Here we have 12 point defects in crystals that contain oxygen. For each one the table gives the maximum atomic spin moment and maximum gap near the Fermi level. These are calculated values, from HSEsol runs in the unnamed plane-wave code. A note on structures. These were relaxed with PBEsol before the calculations here.

```
crystal     crystal structure                                                                 defect  max. spin moment of an atom (μB)  max. gap near the Fermi level (eV)
YAlGaInO6                  R3                                             Mg-doped, cell of 40 atoms                              0.11                                4.46
Ti2SnO6                    C2                                             Sb-doped, cell of 36 atoms                              0.16                                3.00
AlGaO3                    R32                                             Hg-doped, cell of 40 atoms                              0.19                                3.78
Si3CO8                     C2                                             Al-doped, cell of 48 atoms                              0.25                                6.91
YNbGe2O8                  I-4                      Nb-on-Ge antisite (site 2 of 2), cell of 24 atoms                              0.26                                3.46
MgZn2O3                 I-4m2  Mg vacancy, −2.4% biaxial strain in the (001) plane, cell of 29 atoms                              0.35                                2.39
CaSO4                  Pmn2_1                                           Ca vacancy, cell of 23 atoms                              0.36                                6.66
PbTiO3                   P4mm      Sb-doped, +2% biaxial strain in the (001) plane, cell of 40 atoms                              0.36                                2.43
ZrTiO4                 Pmc2_1                                              N-doped, cell of 24 atoms                              0.59                                2.29
ScInCdO4                  R3m                             middle pair of N dopants, cell of 28 atoms                              0.62                                1.81
NaLiTaNbO6                 R3                                           Ta vacancy, cell of 39 atoms                              1.01                                2.72
K6MnO4                 P6_3mc                                             Fe-doped, cell of 44 atoms                              3.88                                0.75
```

For Al-doped Si3CO8 the maximum gap near the Fermi level is 6.91 eV. No crystal in the table goes above that. For Fe-doped K6MnO4 it is 0.75 eV, and none goes below. Now compare maximum gap near the Fermi level and maximum atomic spin moment. Crystals with a larger maximum gap near the Fermi level mostly have a smaller maximum atomic spin moment. This is a tendency, not a strict rule. The trend does not hold for every pair. Compare the Ca vacancy in CaSO4 with Sb-doped Ti2SnO6. The maximum gap near the Fermi level of the Ca vacancy in CaSO4 is 6.66 eV, that of Sb-doped Ti2SnO6 is 3.00 eV. But the maximum atomic spin moment of the Ca vacancy in CaSO4 is larger, at 0.36 μB against 0.16 μB. A further case is Al-doped Si3CO8 versus Mg-doped YAlGaInO6. Al-doped Si3CO8 has the larger maximum gap near the Fermi level, 6.91 eV compared with 4.46 eV. Even so, its maximum atomic spin moment is larger. It comes to 0.25 μB, while Mg-doped YAlGaInO6 has 0.11 μB.